Screening of crystals of two elements by Fermi velocity and density of states near the Fermi level

This table brings together the Fermi velocity and density of states near the Fermi level of 14 crystals of two elements. The numbers come from calculations with WC in FLEUR MaX-R8.1. The geometries used here come from an earlier relaxation with PBEsol. The column with the mean atomic mass needs no calculation, since it follows from the chemical formula.

```
crystal	structure	mean atomic mass (u)	mean Fermi velocity (×10⁵ m/s)	DOS within 0.2 eV of the Fermi level (states/eV per atom)
ZrC	rock salt	51.62	5.63	0.153
ScAs	NiAs type	59.94	4.93	0.187
CuAg	P3m1	85.71	11.17	0.288
TiGa3	I4/mmm	64.26	5.50	0.362
SnBi	I-4m2	163.84	10.75	0.534
TiSi	Cmmm	37.98	4.37	0.536
MoAs2	I4/mmm	81.93	5.40	0.691
VAl	WC type	38.96	3.61	0.697
FeP	NiAs type	43.41	3.17	0.861
SrHg	Cmcm	144.11	3.52	0.940
ZrTi2	P6/mmm	62.32	2.54	1.086
Mn3Ge	Cu3Au type	59.36	1.84	1.107
Fe3Pd	Cu3Au type	68.49	3.15	1.114
TaNb	CsCl type	136.93	5.44	1.448
```

The highest Fermi velocity belongs to CuAg and the lowest Fermi velocity to Mn3Ge, with 11.17 ×10⁵ m/s and 1.84 ×10⁵ m/s respectively. The density of states near the Fermi level and the Fermi velocity pull in opposite directions. A higher density of states near the Fermi level usually means a lower Fermi velocity. Not every crystal fits, though. TaNb has a density of states near the Fermi level of 1.448 states/eV per atom against 0.861 states/eV per atom for FeP, but its Fermi velocity, at 5.44 ×10⁵ m/s, is higher than the 3.17 ×10⁵ m/s of FeP. We also see an exception in SnBi compared with ScAs. At 0.534 states/eV per atom, SnBi has a higher density of states near the Fermi level than ScAs (0.187 states/eV per atom), but a higher Fermi velocity (10.75 ×10⁵ m/s against 4.93 ×10⁵ m/s). Close in density of states near the Fermi level (0.534 states/eV per atom and 0.536 states/eV per atom), SnBi and TiSi still end up well apart in Fermi velocity (10.75 ×10⁵ m/s and 4.37 ×10⁵ m/s).